### Change in volume per atom and distance to the site's neighbours of point defects in crystals that contain zinc: calculated values

This table contains 13 point defects in crystals that contain zinc. Their change in volume per atom and distance to the site's neighbours were computed in Quantum ESPRESSO with PBEsol.

| crystal | crystal structure | defect | change in volume (%) | mean distance to neighbours (Å) |
|---|---|---|---|---|
| ZnWO4 | F-43m | 12.5% V | −1.0 | 1.7043 |
| ZnCdO2 | Cm | 16.7% Ga | −2.6 | 1.8794 |
| ZnO | wurtzite | 12.5% N | −0.3 | 1.9271 |
| MgZnO2 | P3m1 | Cu-doped, cell of 36 atoms | −0.2 | 1.9852 |
| Zn3Cd2O5 | I-4m2 | 16.7% In | 3.8 | 2.0833 |
| ZnSiO3 | R32 | Cd-doped, cell of 40 atoms | 2.1 | 2.0925 |
| Zn3HgS4 | P3m1 | 16.7% Au | 1.6 | 2.4090 |
| MgZn3Hg2Te6 | Cm | 16.7% As | −4.1 | 2.5413 |
| MnZn | CsCl type | 12.5% Ga | −0.3 | 2.5421 |
| ZnCdSe2 | P3m1 | 25% Cl | 3.8 | 2.5825 |
| ZnIn2Se4 | I-4 | 25% Cd, +0.75% biaxial strain in the (001) plane | −1.6 | 2.6222 |
| Na2Zn2SbAs | P4mm | 25% Li | −1.0 | 2.6696 |
| ZnCu2GeSe2S2 | Pmn2_1 | 25% I | 7.4 | 2.7193 |

The change in volume per atom does not follow the distance to the site's neighbours in any clear way here. The smallest change in volume per atom was calculated for MgZn3Hg2Te6 with 16.7% As and the largest for ZnCu2GeSe2S2 with 25% I, with values of −4.1 % and 7.4 % respectively.